Calculated bulk modulus, Young's modulus, mean nearest-neighbour distance and density for crystals of space group Cm

For 6 crystals of space group Cm, the bulk modulus, Young's modulus, mean nearest-neighbour distance and density were calculated with PBE using VASP, and the results are collected in the table below.

<table>
<tr><th>crystal</th><th>bulk modulus (GPa)</th><th>Young's modulus (GPa)</th><th>mean nearest-neighbour distance (Å)</th><th>density (g/cm³)</th></tr>
<tr><td>Mg3ZnSe4</td><td>47</td><td>46.9</td><td>2.54</td><td>3.613</td></tr>
<tr><td>Al3SbAsP</td><td>65</td><td>94.3</td><td>2.46</td><td>3.458</td></tr>
<tr><td>Al2GaIn2P5</td><td>71</td><td>102.0</td><td>2.42</td><td>3.683</td></tr>
<tr><td>AlGaInP3</td><td>72</td><td>105.7</td><td>2.41</td><td>3.738</td></tr>
<tr><td>Al3GaIn2P6</td><td>73</td><td>104.5</td><td>2.41</td><td>3.475</td></tr>
<tr><td>Zn3Be3Se2S4</td><td>74</td><td>105.1</td><td>2.19</td><td>3.860</td></tr>
</table>

The density ranges from 3.458 g/cm³ for Al3SbAsP to 3.860 g/cm³ for Zn3Be3Se2S4. On the whole, the density is higher where the Young's modulus is higher. The trend does not hold everywhere. Compare Al3SbAsP and Mg3ZnSe4, with a Young's modulus of 94.3 GPa and 46.9 GPa respectively. Although Al3SbAsP has the higher Young's modulus, its density of 3.458 g/cm³ is lower than the 3.613 g/cm³ found for Mg3ZnSe4. Bear in mind that volumes from PBE are typically a little too large, which makes the densities slightly too low.